Table of ionisation energy, minimum direct gap and electron affinity for films with (010) faces

For 12 films with (010) faces, the ionisation energy, minimum direct gap and electron affinity were calculated with PBEsol, using SIESTA, and are collected in the following table. Before these calculations, the structures were relaxed with PBE.

| crystal | crystal structure | film | ionisation energy (eV) | minimum direct gap (eV) | electron affinity (eV) |
|---|---|---|---|---|---|
| Si2N2O(010) | Cmc2_1 | 5.5 Å | 6.40 | 2.689 | 3.84 |
| ZrTiO4(010) | P2_12_12 | 7.7 Å | 6.30 | 2.566 | 3.73 |
| ZrTiS4(010) | P2_1/m | 5.6 Å | 5.96 | 0.575 | 5.43 |
| Si2GeN4(010) | P2_1/m | 7.5 Å | 5.76 | 0.863 | 4.89 |
| Zn4CdTeS4(010) | R3m | 8.0 Å | 5.60 | 1.854 | 3.75 |
| MgSiP2(010) | Pna2_1 | 8.1 Å | 5.45 | 1.639 | 3.89 |
| AlIn4SbP4(010) | Cm | 4.2 Å | 5.34 | 1.765 | 3.58 |
| Si2GeSnC2(010) | Cm | 3.5 Å | 4.95 | 1.400 | 3.73 |
| SiGeSn(010) | Cm | 6.3 Å, H-capped | 4.71 | 1.557 | 3.27 |
| YInB2N4(010) | Cm | 5.8 Å | 4.23 | 0.834 | 3.43 |
| Sc2GaN3(010) | Immm | 9.0 Å | 4.03 | 0.970 | 3.13 |
| YScInN3(010) | Imm2 | 4.7 Å | 3.74 | 1.603 | 2.31 |

The electron affinity ranges from 2.31 eV for YScInN3(010) to 5.43 eV for ZrTiS4(010). A tendency can be seen for the electron affinity to be larger where the ionisation energy is higher. Against this tendency, ZrTiO4(010) has a higher ionisation energy than MgSiP2(010) (6.30 eV against 5.45 eV) and still a smaller electron affinity (3.73 eV against 3.89 eV). The tendency is also broken by Si2N2O(010) and ZrTiS4(010). Although a higher ionisation energy is found for Si2N2O(010) (6.40 eV, compared with 5.96 eV for ZrTiS4(010)), its electron affinity, 3.84 eV, is smaller than the 5.43 eV of ZrTiS4(010). Averaged over the 3 crystals that contain indium, the electron affinity comes to 3.11 eV. The other crystals give a mean of 3.96 eV.